## Crystals of three elements: effective hole mass and band gap

Here we have 10 crystals of three elements, and for each one the table lists the effective hole mass and band gap, which we calculated with LDA in VASP. The structures weren't relaxed again. They had been relaxed with PBEsol before. Measured band gaps are usually larger than those calculated with LDA.

\begin{tabular}{lrrr}
\hline
crystal & structure & hole mass (mₑ) & band gap (eV) \\
\hline
Na2WO4 & spinel & 4.3 & 4.9 \\
Rb4CrS4 & P-43m & 2.4 & 0.3 \\
TaVO5 & Pmn2\_1 & 2.3 & 1.6 \\
HfMoO5 & C2/m & 2.0 & 1.9 \\
GeSO3 & P2\_1/m & 1.5 & 3.1 \\
Ba3Y2O6 & I4/mmm & 1.4 & 2.5 \\
SiGe3O8 & C2/m & 1.3 & 2.3 \\
ScAlO3 & Imma & 1.3 & 3.4 \\
Ga5CuS8 & P-42m & 1.2 & 0.9 \\
Si3Ge3N8 & Pm & 1.2 & 3.3 \\
\hline
\end{tabular}

For effective hole mass and band gap, there's no clear pattern across the table.